## Crystals that contain phosphorus: net spin moments per atom

For 11 crystals that contain phosphorus, the table gives net spin moments per atom. The values come from LDA calculations that I run in GPAW. I relaxed the crystal structures beforehand with PBEsol, a different method from the one behind these values. The mean atomic mass is not a calculated result. It follows from the formula alone.

```
crystal              net moment per atom (μB)  mean atomic mass (u)
CrGaP (P-62m)                           0.000                  50.9
Mn2CuAgP2 (Pmm2)                        0.000                  57.2
Cr2Cu2AsP (P4mm)                        0.023                  56.2
TaVBe2P2 (P-6m2)                        0.031                  52.0
BaMoP2O8 (C2/m)                         0.167                  35.3
Cr3Fe3Ni2P2 (P-4m2)                     0.235                  50.3
KTiPCl (R3m)                            0.242                  38.3
BaSrFe4P3Br3 (Amm2)                     0.773                  65.1
Mn2CoNiP2 (Pmn2_1)                      0.795                  48.2
Ba2Fe4P3Br3 (Amm2)                      0.806                  69.2
MnCoP (Pnma)                            0.907                  48.3
```

In this table, the mean atomic mass does not follow the net spin moment per atom in any clear way.